Collected below are the density of states near the Fermi level and substitution energy of 18 point defects in crystals that contain aluminium, obtained from r2SCAN+SOC calculations carried out with the unnamed code.

\begin{tabular}{lrrrr}
\hline
crystal & crystal structure & defect & DOS within 0.4 eV of the Fermi level (states/eV per atom) & substitution energy (eV) \\
\hline
AlCo & CsCl type & Pb-doped, cell of 32 atoms & 0.555 & 4.1 \\
Al3Ni2 & P-3m1 & Pb-doped, cell of 30 atoms & 0.257 & 1.8 \\
NbAlRu2 & Heusler & Sn-doped, cell of 32 atoms & 0.330 & 1.7 \\
AlPt & P2\_13 & Cu-doped, cell of 32 atoms & 0.117 & 1.3 \\
Al & fcc & Sb-doped, cell of 36 atoms & 0.364 & 1.3 \\
Nb4Al3 & P6/mmm & Sn-doped, cell of 28 atoms & 0.763 & 1.1 \\
Ba3Al3Ga2 & P6\_3/mmc & Cu-doped, cell of 32 atoms & 0.413 & 1.0 \\
AlCo2Si2 & P-3m1 & Zn-doped, cell of 45 atoms & 0.353 & 1.0 \\
TiAlCu2 & Heusler & Ge-doped, cell of 32 atoms & 0.438 & 0.9 \\
AlRu & CsCl type & Re-doped, cell of 32 atoms & 0.646 & 0.9 \\
AlPt3 & Cu3Au type & Au-doped, cell of 32 atoms & 0.544 & 0.6 \\
TiTaAl2 & P4/mmm & Zn-doped, cell of 32 atoms & 0.569 & 0.5 \\
Sc2AlSi2 & P4/mbm & Cd-doped, cell of 30 atoms & 0.333 & 0.4 \\
YAl2 & cubic Laves & Zr-doped, cell of 24 atoms & 0.441 & 0.2 \\
MnAl12 & Im-3 & Ga-doped, cell of 26 atoms & 0.285 & 0.1 \\
ScAl2 & cubic Laves & Zr-doped, cell of 24 atoms & 0.469 & -0.2 \\
TaAl3 & I4/mmm & Zr-doped, cell of 36 atoms & 0.186 & -0.5 \\
Al4PN3 & P3m1 & S-doped, cell of 32 atoms & 0.105 & -0.5 \\
\hline
\end{tabular}

In this set, knowing the density of states near the Fermi level of a crystal says little about its substitution energy.